# Computed mean nearest-neighbour distance, density of states near the Fermi level and formation energy, crystals of space group P4/mmm

The table lists the mean nearest-neighbour distance, density of states near the Fermi level and formation energy of 14 crystals of space group P4/mmm, calculated with r2SCAN+rVV10 in the unnamed code. Unlike the other columns, the mean atomic mass comes from the formula, not from the calculations.

```
crystal,mean nearest-neighbour distance (Å),DOS within 0.2 eV of the Fermi level (states/eV per atom),formation energy (eV/atom),mean atomic mass (u)
Ba2VInO6,2.1260,0.1,-2.690,53.6
HfNbPb2O6,2.2007,0.4,-2.483,78.2
ZnCdO2,2.0961,0.1,-1.177,52.4
Ti5Ir3,2.6769,0.6,-0.809,102.0
TaVC2,2.1579,0.5,-0.630,64.0
GaPd5P,2.5016,0.1,-0.596,90.4
Al3Ni2Ag,2.5212,0.3,-0.457,51.0
Al2CoCu,2.4734,0.4,-0.382,44.1
IrW,2.7499,0.4,-0.290,188.0
TaAlC2,2.1831,0.2,-0.247,58.0
Al5Fe3,2.4349,0.5,-0.211,37.8
In2Ni,2.6571,0.5,-0.135,96.1
NiCu2Pt,2.5650,1.1,-0.063,95.2
Ti2CuW,2.6898,0.9,-0.051,85.8
```

Of these, IrW has the largest mean nearest-neighbour distance (2.7499 Å) and ZnCdO2 the smallest mean nearest-neighbour distance (2.0961 Å). As a tendency, the mean atomic mass is higher where the mean nearest-neighbour distance is larger. The tendency does not hold for Al3Ni2Ag against HfNbPb2O6. With a mean nearest-neighbour distance of 2.5212 Å against 2.2007 Å, Al3Ni2Ag still has a mean atomic mass of 51.0 u, which is lower than the 78.2 u of HfNbPb2O6.